**Computed minimum direct gaps of selected crystals that contain selenium**

The following table summarises minimum direct gaps for 6 crystals that contain selenium. The values were computed in GPAW at the PBEsol+D3(BJ) level. Prior to these calculations, the structures had been relaxed with PBEsol. Unlike the other values, the mean atomic mass was not calculated but taken from the formula.

| crystal | structure | mean atomic mass (u) | minimum direct gap (eV) |
|---|---|---|---|
| Al4SeS3 | Pm | 35.38 | 1.816 |
| Ga4SeS3 | Pm | 56.76 | 1.948 |
| Ca4TeSe3 | Cm | 65.60 | 2.512 |
| Zn4HgSe2S3 | Cm | 71.62 | 0.209 |
| HgSe2C2 | Pc | 76.51 | 2.026 |
| In4SeS3 | Pm | 79.30 | 1.330 |

At the ends of the range of the minimum direct gap stand Ca4TeSe3 (2.512 eV) and Zn4HgSe2S3 (0.209 eV). Within this set, the mean atomic mass cannot be inferred from the minimum direct gap, as no clear relation between them is seen. No steady trend in the minimum direct gap is seen when one element is replaced by the next in its group: Al4SeS3 1.816 eV, Ga4SeS3 1.948 eV, In4SeS3 1.330 eV.